We report here the formation energy, elastic constant C44 and longitudinal speed of sound of 10 crystals that contain carbon, each calculated with MACE-MPA-0 in MACE 0.3.16.

```
crystal	structure	formation energy (eV/atom)	C44 (GPa)	longitudinal speed of sound (km/s)
Zr4C3N	Pm-3m	-1.13	182.9	8.84
Zr2Hf3CN4	R3m	-1.65	164.4	6.53
Ti4Nb2CN5	P-3m1	-1.39	153.7	9.12
Nb2VCN2	I4mm	-0.78	80.8	7.57
ThB2C	R-3m	-0.57	62.5	5.98
Si2GeC	I-42d	0.20	55.3	6.55
TaC	WC type	-0.27	39.8	5.51
Si9SnC2	P3	0.20	28.6	6.03
Ta4CBr	P4mm	-0.09	26.1	3.67
MgSnSeC	R3m	0.28	4.8	4.15
```

At 0.28 eV/atom, the formation energy of MgSnSeC is the highest in the table. That of Zr2Hf3CN4, -1.65 eV/atom, is the lowest. Crystals with a higher formation energy tend to have a lower elastic constant C44. One departure from this trend involves Si2GeC and Ta4CBr: although the formation energy of Si2GeC is higher (0.20 eV/atom versus -0.09 eV/atom), its elastic constant C44, 55.3 GPa, is higher than that of Ta4CBr, 26.1 GPa. Separating the 4 crystals that contain nitrogen from the rest gives mean formation energies of -1.24 eV/atom and -0.04 eV/atom, respectively.